**Density of states near the Fermi level and density of crystals of space group P-6m2**

We calculated the density of states near the Fermi level and density of 10 crystals of space group P-6m2. The method was PBEsol. The calculations ran in Quantum ESPRESSO 7.5. Note the difference between the columns. The mean atomic mass follows from the formula, not from the calculations.

| crystal | mean atomic mass (u) | DOS within 0.2 eV of the Fermi level (states/eV per atom) | density (g/cm³) |
|---|---|---|---|
| IrRu5 | 116.26 | 0.800 | 14.4 |
| Ta4NbN5 | 88.67 | 0.047 | 13.9 |
| TiWC2 | 63.93 | 0.525 | 10.2 |
| MnNi3 | 57.75 | 1.564 | 9.3 |
| Cu2AgSn | 88.42 | 0.408 | 8.5 |
| TiMo2N3 | 46.96 | 0.368 | 8.0 |
| BaNi4Si2Pb | 79.43 | 0.704 | 7.8 |
| Ti4MoN5 | 35.75 | 0.748 | 6.2 |
| CaGa5 | 64.78 | 0.555 | 5.3 |
| Y2Al3Cd3 | 74.50 | 0.556 | 5.3 |

Sort the crystals by density of states near the Fermi level. The mean atomic mass then follows no clear trend. The density of states near the Fermi level ranges from 0.047 states/eV per atom for Ta4NbN5 to 1.564 states/eV per atom for MnNi3. 3 crystals in the table contain nitrogen. Their mean density of states near the Fermi level is 0.388 states/eV per atom. The mean for the others is 0.730 states/eV per atom.